The table lists mean nearest-neighbour distance, density of states near the Fermi level and formation energy for 8 crystals that contain zirconium, calculated with optB86b-vdW in VASP 6.6.1. Unlike the other values, the mean atomic mass follows directly from the formula.

| crystal | structure | mean nearest-neighbour distance (Å) | DOS within 0.2 eV of the Fermi level (states/eV per atom) | mean atomic mass (u) | formation energy (eV/atom) |
|---|---|---|---|---|---|
| ZrC | rock salt | 2.35 | 0.15 | 51.62 | -0.993 |
| Zr3C2N | I4/mmm | 2.32 | 0.23 | 51.95 | -1.361 |
| ZrHfN2 | P-6m2 | 2.27 | 0.27 | 74.43 | -1.948 |
| ZrN | NiAs type | 2.29 | 0.27 | 52.62 | -1.944 |
| ZrTaC2 | P4/mmm | 2.28 | 0.29 | 74.05 | -0.847 |
| ZrHfSi4 | F222 | 2.65 | 0.32 | 63.68 | -0.549 |
| ZrN | WC type | 2.32 | 0.76 | 52.62 | -1.600 |
| ZrTe | rock salt | 2.92 | 1.03 | 109.41 | -0.526 |

At the top in density of states near the Fermi level stands ZrTe with 1.03 states/eV per atom, at the bottom ZrC with 0.15 states/eV per atom. Across the table, densities of states near the Fermi level and mean atomic masses mostly rise together.

Not every pair follows the rule. The density of states near the Fermi level of ZrN (WC type) is higher than that of ZrHfN2, 0.76 states/eV per atom against 0.27 states/eV per atom, yet its mean atomic mass, 52.62 u, is lower than that of ZrHfN2, 74.43 u. Of the crystals listed, 3 contain carbon. Their mean density of states near the Fermi level is 0.22 states/eV per atom, that of the others 0.53 states/eV per atom.